We take 8 crystals that contain silver and compare their mean nearest-neighbour distance and formation energy, calculated with AM05 using SIESTA 5.4.2.

| crystal | mean nearest-neighbour distance (Å) | formation energy (eV/atom) |
|---|---|---|
| InAg2Au (P4/mmm) | 2.88 | -0.11 |
| AgAu (R-3m) | 2.87 | -0.04 |
| ScAgTeS (Pmm2) | 2.57 | -0.91 |
| Al2CuAgTe4 (I-4) | 2.63 | -0.23 |
| TaAg2SbO6 (R-3) | 2.06 | -1.40 |
| YAgTeS (Pmm2) | 2.66 | -1.06 |
| InAg9AuBi (P3m1) | 2.89 | 0.00 |
| Ag5Sn (R32) | 2.90 | -0.03 |

Sort by mean nearest-neighbour distance and the formation energy mostly climbs along, though a few crystals step out of line. The trend fails for InAg2Au and AgAu. InAg2Au leads in mean nearest-neighbour distance, 2.88 Å to 2.87 Å, and yet its formation energy of -0.11 eV/atom is lower than the -0.04 eV/atom of AgAu. The mean nearest-neighbour distance spans from TaAg2SbO6, at 2.06 Å, to Ag5Sn, at 2.90 Å.